The table lists the formation energy and mean nearest-neighbour distance of 11 crystals that contain copper. All values were calculated with LDA in GPAW 26.7.0.

```
crystal              formation energy (eV/atom)  mean nearest-neighbour distance (Å)
TiAlCuPt (F-43m)                        -0.7230                                2.614
KCu2Se2 (I4/mmm)                        -0.5498                                2.590
Al4CuPt (I422)                          -0.4665                                2.544
Ga4CuRu (Pmmm)                          -0.1510                                2.522
Cu3Mo2 (P4/nmm)                          0.1660                                2.522
CoCu (NiAs type)                         0.1487                                2.432
NiCu (CsCl type)                         0.0884                                2.388
CdCu2SnSe2S2 (Fmm2)                     -0.4203                                2.339
GaTlCu2S4 (I-42m)                       -0.5135                                2.294
SrCdCuO3 (Imm2)                         -1.6726                                2.039
NbCu3O4 (P-43m)                         -1.0798                                1.958
```

Cu3Mo2 has the highest formation energy in the table, 0.1660 eV/atom. SrCdCuO3 has the lowest, -1.6726 eV/atom. There is no clear trend between the formation energy and the mean nearest-neighbour distance among these crystals. Calculations of this kind cannot tell whether each crystal can be made. Some of them are known only on paper.